A table of crystals of space group I4/mcm and their density and volume per atom

VASP was used to compute the density and volume per atom of 17 crystals of space group I4/mcm with LDA. The table collects the results. The mean atomic mass is simply worked out from the chemical formula, not from the calculations.

```
crystal	mean atomic mass (u)	density (g/cm³)	volume per atom (Å³)
TlTe	166	9.17	30.054
InTlTe2	144	7.85	30.360
TlSe	142	8.93	26.333
TaSb2	141	11.06	21.247
Ta2Ni	140	15.63	14.898
Ta5Si3	124	13.32	15.415
RuSn2	113	9.92	18.895
CoSn2	99	9.48	17.296
TiSb2	97	7.84	20.570
In2Ni	96	9.10	17.529
MgSb2	89	6.14	24.152
Al2Pt	83	8.73	15.791
InS	73	5.25	23.221
Al5Pt	55	5.55	16.462
SrTiO3	37	5.30	11.490
CaTiO3	27	4.19	10.771
MgTiO3	24	3.97	10.058
```

At the top for volume per atom stands InTlTe2, with 30.360 Å³. At the bottom stands MgTiO3, with 10.058 Å³. Crystals with a higher mean atomic mass mostly have a larger volume per atom as well. The rule is not strict, though. Ta2Ni and InS go against the trend. The mean atomic mass is 140 u for Ta2Ni and 73 u for InS. But the volume per atom is 14.898 Å³ for Ta2Ni and 23.221 Å³ for InS, so it is smaller for Ta2Ni.